Tabulated are calculated change in volume per atom and distance to the site's neighbours (PBEsol, VASP 6.6.1) for 9 arsenic-doped crystals.

| crystal | crystal structure | defect | change in volume (%) | mean distance to neighbours (Å) |
|---|---|---|---|---|
| Li2Si | R-3m | As-doped, cell of 24 atoms | -0.29 | 2.3704 |
| MgTe | Imm2 | As-doped, +0.5% biaxial strain in the (110) plane, cell of 32 atoms | -1.30 | 2.5874 |
| W3MoO12 | P4 | As-doped, cell of 32 atoms | 7.17 | 2.4632 |
| SrSi2 | P4_132 | As-doped, cell of 24 atoms | 1.11 | 2.5058 |
| TlPbPS4 | Pnma | As-doped, cell of 28 atoms | 0.74 | 2.1785 |
| CoSi | R3 | As-doped, +1.6% biaxial strain in the (111) plane, cell of 32 atoms | 0.50 | 2.5654 |
| Cd3Te2Se | P3m1 | As-doped, cell of 36 atoms | -1.29 | 2.5768 |
| ZrHf5N6 | P2/m | As-doped, cell of 24 atoms | 5.62 | 2.4771 |
| PtTeSe | P3m1 | As-doped, cell of 27 atoms | -0.66 | 2.5610 |

Among these crystals, As-doped MgTe shows the largest distance to the site's neighbours and As-doped TlPbPS4 the smallest, with 2.5874 Å and 2.1785 Å. Crystals with a larger change in volume per atom mostly have a smaller distance to the site's neighbours. Compared with As-doped Li2Si, As-doped SrSi2 has a larger change in volume per atom, 1.11 % against -0.29 %, but a larger distance to the site's neighbours, 2.5058 Å against 2.3704 Å. Averaged over the 3 crystals that contain tellurium, the distance to the site's neighbours is 2.5751 Å. The remaining crystals average 2.4267 Å.